Calculated mean nearest-neighbour distance, formation energy and density of crystals that contain carbon

This exercise uses 16 crystals that contain carbon. Their mean nearest-neighbour distance, formation energy and density come from calculations with r2SCAN in GPAW. The mean atomic mass does not come from the calculations. It is found from the formula alone.

```
crystal,structure,mean atomic mass (u),mean nearest-neighbour distance (Å),formation energy (eV/atom),density (g/cm³)
Hf2GeC,Imm2,110,2.334,-0.19,11.95
HfTiWC2,R3m,87,2.172,-0.72,11.49
YRe2GeC,Cmcm,109,2.208,-0.40,11.35
Hf4Al3C6,P6_3/mmc,67,2.152,-0.82,9.21
SiPbC2,P-4m2,65,2.014,0.66,7.79
Nb3VSiC3,P3m1,49,2.225,-0.62,6.82
Cs2PtC2,P-3m1,97,2.235,-0.22,5.49
TaSi3Ge3C,P3m1,62,2.225,0.19,5.48
GeC5,P3m1,22,1.593,0.77,4.76
Ti3SiC2,P6_3/mmc,33,2.208,-0.96,4.50
Ba2Li2CS,P-6m2,55,2.624,-0.51,4.14
MnZnC2O6,R-3,24,1.460,-1.66,4.06
Si6GeC5,Pmm2,25,1.934,-0.04,3.57
SiC,Iba2,20,1.757,0.45,3.30
Si5C,P3m1,25,2.133,0.27,2.51
CaC2,C2/c,21,1.691,-0.21,2.20
```

Of all the crystals, Hf2GeC has the highest density. It is 11.95 g/cm³. At the other end stands CaC2, with 2.20 g/cm³. There is a trend. A higher density tends to go with a higher mean atomic mass.

The trend has exceptions. One is GeC5. Its density is 4.76 g/cm³, above the 3.57 g/cm³ of Si6GeC5. But its mean atomic mass, 22 u, is lower than the 25 u of Si6GeC5. The volume per atom of Si6GeC5 is 11.7 Å³, and that of GeC5 is 7.7 Å³. Density is mean atomic mass over volume per atom. The larger volume more than makes up for the heavier atoms, so Si6GeC5 is the less dense of the two. Likewise, Hf4Al3C6 does not follow the trend when set beside Cs2PtC2. It has a higher density (9.21 g/cm³ against 5.49 g/cm³). Yet its mean atomic mass is lower (67 u against 97 u). The heavier atoms of Cs2PtC2 would raise its density. But its volume per atom is 29.4 Å³, compared with 12.0 Å³ for Hf4Al3C6. As density is mean atomic mass over volume per atom, the larger volume makes Cs2PtC2 the less dense of the two. The mean density is 10.88 g/cm³ for the 3 crystals that contain hafnium. For the others it is 5.07 g/cm³.